Table of defect formation energy, outward shift of the neighbours and density of states near the Fermi level for hafnium vacancies

The table lists the defect formation energy, outward shift of the neighbours and density of states near the Fermi level of 8 hafnium vacancies, as calculated with PBEsol in the unnamed plane-wave code.

```
crystal,crystal structure,defect,defect formation energy (eV),mean outward shift of neighbours (Å),DOS within 0.4 eV of the Fermi level (states/eV per atom)
Zr3HfCN3,Pmmm,"Hf vacancy, cell of 31 atoms",3.71,0.11,0.232
Hf2CO,R-3m,"Hf vacancy, cell of 27 atoms",2.49,0.11,0.248
Hf6C5,C2/m,"Hf vacancy (site 1 of 2), cell of 32 atoms",5.85,0.11,0.266
HfTiGa4,I-4m2,"Hf vacancy, cell of 23 atoms",2.15,-0.07,0.384
ZrHfTi2N4,Pmmm,"Hf vacancy, cell of 31 atoms",4.03,0.02,0.387
HfTiSi4,F222,"Hf vacancy, cell of 35 atoms",3.94,-0.09,0.403
Hf8C5,R-3m,"Hf vacancy (4-fold site), cell of 25 atoms",5.16,0.09,0.505
HfReSi,P-62m,"Hf vacancy, cell of 26 atoms",5.39,-0.06,0.519
```

Averaged over the 4 crystals that contain carbon, the outward shift of the neighbours is 0.10 Å, compared with −0.05 Å for the rest of the table. A general tendency is observed for the density of states near the Fermi level to fall as the outward shift of the neighbours rises. One departure is seen for the Hf vacancy in Hf8C5, whose outward shift of the neighbours of 0.09 Å is larger than the −0.07 Å of the Hf vacancy in HfTiGa4, while its density of states near the Fermi level of 0.505 states/eV per atom is higher than the 0.384 states/eV per atom of the Hf vacancy in HfTiGa4. Likewise, the Hf vacancy in HfReSi is found to have a larger outward shift of the neighbours than the Hf vacancy in HfTiSi4, −0.06 Å as opposed to −0.09 Å, while its density of states near the Fermi level is nevertheless higher, with 0.519 states/eV per atom for the Hf vacancy in HfReSi and 0.403 states/eV per atom for the Hf vacancy in HfTiSi4. Defect energies are stated for neutral defects, with atoms exchanged with the pure elements.